Calculated minimum direct gap and electron affinity, films with (010) faces

This data set holds 8 films with (010) faces with their minimum direct gap and electron affinity, all calculated with HSE06@PBE using GPAW 26.7.0. Before these calculations, all structures were relaxed with r2SCAN.

| crystal | crystal structure | film | minimum direct gap (eV) | electron affinity (eV) |
|---|---|---|---|---|
| Na5LiC6(010) | Imm2 | 6.1 Å | 4.68 | 1.0 |
| CaCl2(010) | Pnnm | 16.2 Å | 6.91 | 2.0 |
| YNbO4(010) | Imm2 | 9.9 Å | 5.20 | 2.7 |
| MgZnO2(010) | Cm | 4.9 Å | 3.88 | 3.2 |
| Zn5HgTe6(010) | Cm | 13.0 Å | 2.03 | 3.5 |
| Nb2O5(010) | Pmmn | 19.3 Å | 3.89 | 3.8 |
| Ta2O5(010) | Cmmm | 13.1 Å | 3.86 | 4.0 |
| Cd3Se2S(010) | Cmc2_1 | 11.0 Å | 2.04 | 4.3 |

The electron affinity ranged from 1.0 eV for Na5LiC6(010) to 4.3 eV for Cd3Se2S(010). Where the minimum direct gap was larger, the electron affinity was mostly smaller. An example that did not follow was Ta2O5(010) against Zn5HgTe6(010). The minimum direct gap was 3.86 eV for Ta2O5(010) and 2.03 eV for Zn5HgTe6(010), yet the electron affinity of Ta2O5(010) (4.0 eV) was larger than that of Zn5HgTe6(010) (3.5 eV).